### Data set on crystals that contain beryllium, with volume per atom, band gap and density of states near the Fermi level

r2SCAN calculations in GPAW gave the volume per atom, band gap and density of states near the Fermi level listed here for 18 crystals that contain beryllium. Mean atomic masses were taken from the formulas and were not a result of the calculations.

```
crystal               volume per atom (Å³)  band gap (eV)  mean atomic mass (u)  DOS within 0.2 eV of the Fermi level (states/eV per atom)
Be5Au (F-43m)                          9.6           0.00                    40                                                        0.1
Be3InAs2P (P-6m2)                     17.1           0.00                    46                                                        0.3
ScBe5 (P6/mmm)                        10.5           0.00                    15                                                        0.3
HfBe2 (P6/mmm)                        13.1           0.00                    66                                                        0.5
Be2HgP2 (P-3m1)                       15.6           0.00                    56                                                        0.2
MgBe4Au3 (R3)                         13.2           0.00                    81                                                        0.2
BePd (CsCl type)                      11.2           0.00                    58                                                        0.4
Be2Si (antifluorite)                  12.3           0.00                    15                                                        0.1
CaBe2Ge2 (P4/nmm)                     15.9           0.00                    41                                                        0.1
BeNi (CsCl type)                       8.7           0.00                    34                                                        0.4
Be3InBi2P (P-6m2)                     21.9           0.00                    84                                                        0.3
BeTe (NiAs type)                      19.4           0.00                    68                                                        0.1
Be2B (antifluorite)                    8.0           0.00                    10                                                        0.2
BePbTeC (I2_12_12_1)                  24.1           0.00                    89                                                        0.4
Be2Ge (antifluorite)                  12.9           0.00                    30                                                        0.1
Be5Pd (F-43m)                          9.0           0.00                    25                                                        0.1
BeCuS2 (P-4m2)                        15.9           0.00                    34                                                        0.6
Be4CdAu3 (R3)                         13.4           0.00                    92                                                        0.2
```

On the whole, a higher mean atomic mass went with a larger volume per atom in this table. Against this tendency, BePd had a higher mean atomic mass than BeCuS2 (58 u and 34 u) but a smaller volume per atom (11.2 Å³ and 15.9 Å³).

Of the crystals listed, 3 contain phosphorus. Their mean volume per atom was 18.2 Å³, that of the others 13.1 Å³. Of the crystals listed, BePbTeC had the largest volume per atom, 24.1 Å³, and Be2B the smallest volume per atom, 8.0 Å³.

Calculations of this kind do not show whether all of these crystals can be made, and some of them exist only on paper.